### Results for crystals of space group P6_3/mmc: densities of states near the Fermi level

The table lists the densities of states near the Fermi level of 19 crystals of space group P6_3/mmc, which we calculate with PBEsol in SIESTA 5.4.2. These calculations start from structures that we relax beforehand with r2SCAN. We add the mean atomic mass from the formula. It is not a result of the calculations.

| crystal | DOS within 0.2 eV of the Fermi level (states/eV per atom) | mean atomic mass (u) |
|---|---|---|
| Pt3Sn | 0.565 | 175.99 |
| Pt2Ge | 0.484 | 154.26 |
| Pt2Si | 0.391 | 139.41 |
| Ru3Mo | 0.932 | 99.79 |
| CaIn2 | 0.167 | 89.91 |
| HfTi3 | 1.165 | 80.52 |
| Nb2InC | 0.446 | 78.16 |
| Ni3Sn | 0.635 | 73.70 |
| Nb2GaC | 0.434 | 66.89 |
| Ti3Sn | 1.100 | 65.58 |
| Co2Ge | 1.085 | 63.50 |
| SiGe2 | 0.398 | 57.78 |
| Nb2PC | 0.334 | 57.20 |
| Nb2AlC | 0.399 | 56.20 |
| NbN | 0.589 | 53.46 |
| RbFeCl3 | 1.125 | 49.53 |
| Ni2Si | 0.573 | 48.49 |
| CaCuP | 0.147 | 44.87 |
| CrN | 0.684 | 33.00 |

No clear tendency connects mean atomic mass and density of states near the Fermi level in the table.